Table: formation energy, minimum direct gap and effective electron mass of crystals of space group Cmmm

For 10 crystals of space group Cmmm, the formation energy, minimum direct gap and effective electron mass were calculated with PBE in Quantum ESPRESSO 7.5. The results are given below.

| crystal | formation energy (eV/atom) | minimum direct gap (eV) | electron mass (mₑ) |
|---|---|---|---|
| Sc3InN4 | -1.336 | 0.8 | 0.3 |
| NaLiNb2O6 | -2.484 | 2.1 | 0.4 |
| Lu2YAl3O9 | -3.127 | 3.6 | 0.5 |
| Si3CO8 | -1.687 | 2.0 | 0.5 |
| Ba2I2O | -2.098 | 2.7 | 0.6 |
| Sr2I2O | -2.019 | 2.7 | 0.7 |
| Ca2I2O | -1.937 | 2.2 | 0.7 |
| VGaO4 | -1.995 | 0.4 | 0.7 |
| YNbO4 | -3.010 | 2.4 | 0.9 |
| Sr3PbF8 | -3.552 | 5.3 | 1.0 |

In general, a larger minimum direct gap goes with a lower formation energy in this table. Si3CO8 is an exception to this: its minimum direct gap is larger than that of VGaO4 (2.0 eV against 0.4 eV), yet its formation energy is higher (-1.687 eV/atom against -1.995 eV/atom). The largest and smallest values of minimum direct gap are found for Sr3PbF8 (5.3 eV) and VGaO4 (0.4 eV) respectively.